What follows is a table of 9 point defects in crystals that contain arsenic together with their change in volume per atom and distance to the site's neighbours. The values are not measured but calculated, using PBE as implemented in Quantum ESPRESSO.

| crystal | crystal structure | defect | change in volume (%) | mean distance to neighbours (Å) |
|---|---|---|---|---|
| Ga3In4As6P | R3m | 25% Pb | 3.150 | 2.8119 |
| In7Sb5As2 | R3m | 14.3% Pb | 2.900 | 2.8712 |
| Al2Ga3Sb3As2 | R3m | 16.7% Ge | 1.440 | 2.7026 |
| InAs | I-4m2 | 12.5% S, −1% biaxial strain in the (001) plane | 0.630 | 2.7023 |
| Al2SbAs | R3m | Te-doped, cell of 28 atoms | 0.298 | 2.7365 |
| GaInAsN | R3m | Hg-doped, cell of 28 atoms | 0.216 | 2.4551 |
| GaIn3As4 | P-43m | Si-doped, cell of 32 atoms | 0.202 | 2.4532 |
| Ga5As2PN2 | Cm | 10% Si | -0.297 | 1.7788 |
| In2AsP | Cm | Cd-doped, cell of 24 atoms | -0.523 | 2.6075 |

Comparing the distance to the site's neighbours with the change in volume per atom, one finds that the two mostly rise together, a larger distance to the site's neighbours going with a larger change in volume per atom in most of the table. The tendency does not hold everywhere. Compared with Si-doped GaIn3As4, Cd-doped In2AsP has the larger distance to the site's neighbours (2.6075 Å against 2.4532 Å) but a change in volume per atom that is smaller, -0.523 % against 0.202 %.